For 6 crystals of space group Cmmm that contain nitrogen, lattice parameter a and lattice parameter b were calculated with vdW-DF-C09, using SIESTA 5.4.2. The table gives the results.

```
crystal    a (Å)  b (Å)
HfW3N4      5.64   8.63
HfTi3N4     6.08   8.61
HfV3N4      5.94   8.46
Ca4ZnCdN4   4.99  13.02
HfMo3N4     6.07   8.71
Zr3HfN4     6.45   9.11
```

No clear link between lattice parameter a and lattice parameter b appears here. Of all entries, Ca4ZnCdN4 shows the largest lattice parameter b (13.02 Å) and HfV3N4 the smallest (8.46 Å).